# Crystals that contain carbon: density and Fermi velocity

Quantum ESPRESSO 7.5 calculations with PBEsol provided the density and Fermi velocity of the 12 crystals that contain carbon in the table.

```
crystal    structure  density (g/cm³)  mean Fermi velocity (×10⁵ m/s)
TaNbCN        P4/mmm            11.62                             8.6
HfSiCN        P4/mmm             8.78                             8.5
LaNiC2          Amm2             6.82                             2.9
Tl2CO           P3m1             9.95                             4.7
TiWC2         P4/mmm            10.61                             7.1
NbC      zinc blende             6.29                             5.4
TaSnC2         P-4m2             8.89                             5.2
WMoGeC          P3m1            11.85                             4.6
HfWC2          P-3m1            13.77                             3.9
TaCrC2        P4/mmm            10.67                             3.1
InBC           P-6m2             6.39                             7.6
SiSnC2          Pmm2             4.91                             7.0
```

The density ranges from 4.91 g/cm³ for SiSnC2 to 13.77 g/cm³ for HfWC2. The values show no systematic dependence of the density on the Fermi velocity. TiWC2 and SiSnC2 have nearly the same Fermi velocity (7.1 ×10⁵ m/s and 7.0 ×10⁵ m/s) but clearly different values of density (10.61 g/cm³ and 4.91 g/cm³). Among the crystals, the 3 that contain tungsten average 12.08 g/cm³ in density, against 8.26 g/cm³ for the remainder.